**A table of maximum shift of a host atom and outward shift of the neighbours for point defects in crystals that contain silicon**

We calculated the maximum shift of a host atom and outward shift of the neighbours of 11 point defects in crystals that contain silicon using PBE as implemented in Quantum ESPRESSO 7.5. The table below collects the values.

```
crystal	crystal structure	defect	max. shift of a host atom (Å)	mean outward shift of neighbours (Å)
BaAlCdSi2	P3m1	Cd vacancy, cell of 29 atoms	1.190	-1.07
W2MoSi6	C222	W-on-Si antisite (next to 3 Mo, 5 Si and 2 W), cell of 36 atoms	0.071	0.02
SiSn3	P-4m2	Si-on-Sn antisite (next to 4 Sn), cell of 32 atoms	0.175	-0.17
TiSi3O8	C2/m	O vacancy (site 3 of 3), cell of 35 atoms	0.181	0.13
SiPbC2	R3m	Pb-on-Si antisite, −1% biaxial strain in the (0001) plane, cell of 28 atoms	0.314	0.30
SiGeO4	Cmmm	Si vacancy, cell of 23 atoms	0.203	0.13
ZrMoSi	Fmmm	Zr vacancy, cell of 23 atoms	1.300	-0.09
V6SiGe	Pm-3	Si-on-Ge antisite, cell of 32 atoms	0.031	-0.03
LaFeSi	P4/nmm	Si vacancy, cell of 23 atoms	0.113	-0.02
Co3NiSi4	R3	Si vacancy (next to 6 Co, 1 Ni and 6 Si), cell of 31 atoms	0.123	-0.02
ZnSiN2	P3m1	Zn vacancy, cell of 35 atoms	0.089	0.00
```

There was no obvious pattern connecting the maximum shift of a host atom to the outward shift of the neighbours in this set. At one end of the range was the Pb-on-Si antisite in SiPbC2, with an outward shift of the neighbours of 0.30 Å. At the other was the Cd vacancy in BaAlCdSi2, with -1.07 Å.